**Crystals of space group Cm: minimum direct gaps**

The table lists the minimum direct gaps of 11 crystals of space group Cm, calculated with r2SCAN in the unnamed code. Structures come from an earlier relaxation with PBE. Mean atomic mass is fixed by the formula and is not a result of the calculations. Calculations of this kind do not show whether all of these crystals can be made, and some exist only on paper.

```json
[
  {"crystal": "AlGa2In3As6", "mean atomic mass (u)": 80.03, "minimum direct gap (eV)": 0.259},
  {"crystal": "Zn7HgSe2S6", "mean atomic mass (u)": 63.03, "minimum direct gap (eV)": 1.645},
  {"crystal": "HfCdO3", "mean atomic mass (u)": 67.78, "minimum direct gap (eV)": 2.726},
  {"crystal": "CdSiO3", "mean atomic mass (u)": 37.70, "minimum direct gap (eV)": 0.300},
  {"crystal": "HfTiGe2O8", "mean atomic mass (u)": 41.63, "minimum direct gap (eV)": 3.208},
  {"crystal": "Sc2Ge2Te5", "mean atomic mass (u)": 97.02, "minimum direct gap (eV)": 1.303},
  {"crystal": "CaZn4CdO6", "mean atomic mass (u)": 42.50, "minimum direct gap (eV)": 1.262},
  {"crystal": "AlGa2In3N6", "mean atomic mass (u)": 49.58, "minimum direct gap (eV)": 0.915},
  {"crystal": "Ga3InN4", "mean atomic mass (u)": 47.50, "minimum direct gap (eV)": 1.207},
  {"crystal": "AlGa2In3P6", "mean atomic mass (u)": 58.06, "minimum direct gap (eV)": 1.235},
  {"crystal": "MgHfO3", "mean atomic mass (u)": 50.16, "minimum direct gap (eV)": 4.211}
]
```

MgHfO3 has the largest minimum direct gap in the table, 4.211 eV, and AlGa2In3As6 the smallest minimum direct gap, 0.259 eV. The mean atomic mass says little about the minimum direct gap in this set of crystals. Down the group, the minimum direct gap goes up at some steps and down at others: AlGa2In3N6 0.915 eV, AlGa2In3P6 1.235 eV, AlGa2In3As6 0.259 eV.